The table that follows gathers 9 crystals that contain vanadium together with their bulk modulus and mean nearest-neighbour distance. The values are not measured but calculated, with PET-OMat-S as implemented in UPET.

| crystal | bulk modulus (GPa) | mean nearest-neighbour distance (Å) |
|---|---|---|
| Ta2Nb2VN5 (P-6m2) | 324 | 2.1995 |
| Ta2VCN2 (Amm2) | 279 | 2.0223 |
| HfVN2 (P4/mmm) | 239 | 2.1839 |
| VFeO3 (R32) | 181 | 2.0086 |
| Ta2VSi6 (C222) | 180 | 2.5357 |
| VSi2 (P6_422) | 172 | 2.4905 |
| HfVW (Imma) | 171 | 2.7807 |
| VMoSi2Ge2 (F222) | 163 | 2.5397 |
| ZrTi2VSi6Ge2 (C2) | 134 | 2.5515 |

- There is a tendency, though not a strict one, for the mean nearest-neighbour distance to decrease as the bulk modulus increases.
- I note an exception in Ta2Nb2VN5 and VFeO3. Although Ta2Nb2VN5 has a higher bulk modulus (324 GPa) than VFeO3 (181 GPa), its mean nearest-neighbour distance of 2.1995 Å is larger than the 2.0086 Å found for VFeO3.
- Of the crystals in the table, HfVW has the largest mean nearest-neighbour distance, 2.7807 Å, and VFeO3 the smallest, 2.0086 Å.
- With a bulk modulus of 181 GPa, VFeO3 is very close to Ta2VSi6 at 180 GPa. The mean nearest-neighbour distance, on the other hand, is 2.0086 Å for VFeO3 and 2.5357 Å for Ta2VSi6.